**Results for crystals of two elements: minimum direct gap and density**

For 7 crystals of two elements, minimum direct gap and density were calculated with BEEF-vdW in VASP and are tabulated below.

```
crystal  structure  minimum direct gap (eV)  density (g/cm³)
Cu2O         Pn-3m                      0.5            5.755
CdS       P4_2/mnm                      1.3            4.283
GaN       wurtzite                      1.7            5.852
TiO2        rutile                      1.8            4.105
ZnS       P4_2/mnm                      2.2            3.753
TiO2          C2/m                      2.9            3.590
BeS       P4_2/mnm                      4.2            2.239
```

GaN shows the highest density here (5.852 g/cm³), while BeS shows the lowest (2.239 g/cm³). Where the density is higher, the minimum direct gap is usually smaller. Compared with Cu2O, GaN has a higher density (5.852 g/cm³, 5.755 g/cm³) and still a larger minimum direct gap (1.7 eV, 0.5 eV). The 3 crystals that contain sulfur have a mean density of 3.425 g/cm³, the others one of 4.825 g/cm³.